# Table of band gaps for crystals that contain magnesium

For 8 crystals that contain magnesium, band gaps were calculated with PBE0 using Quantum ESPRESSO. The results are given below. The crystal structures were relaxed beforehand with r2SCAN. Mean atomic masses are obtained from the formulas, not from the calculations.

| crystal | structure | band gap (eV) | mean atomic mass (u) |
|---|---|---|---|
| MgB2H8 | P4_2nm | 7.44 | 4.91 |
| MgH2 | rutile | 5.60 | 8.77 |
| MgCdB4H16 | Cmm2 | 6.55 | 8.91 |
| Mg2FeH6 | Fm-3m | 4.66 | 12.28 |
| MgV2ZnF10 | C2 | 4.12 | 27.25 |
| MgZnFe2F10 | C2 | 5.24 | 27.95 |
| MgZnCo2F10 | C2 | 4.28 | 28.40 |
| MgScS2I | I-4m2 | 3.84 | 52.06 |

A larger band gap is mostly accompanied by a lower mean atomic mass. Compare MgCdB4H16 (band gap 6.55 eV, mean atomic mass 8.91 u) with MgH2 (band gap 5.60 eV, mean atomic mass 8.77 u). Here the crystal with the larger band gap has the higher mean atomic mass. Whether each of these crystals can actually be made is not determined by such calculations. Some are known only on paper.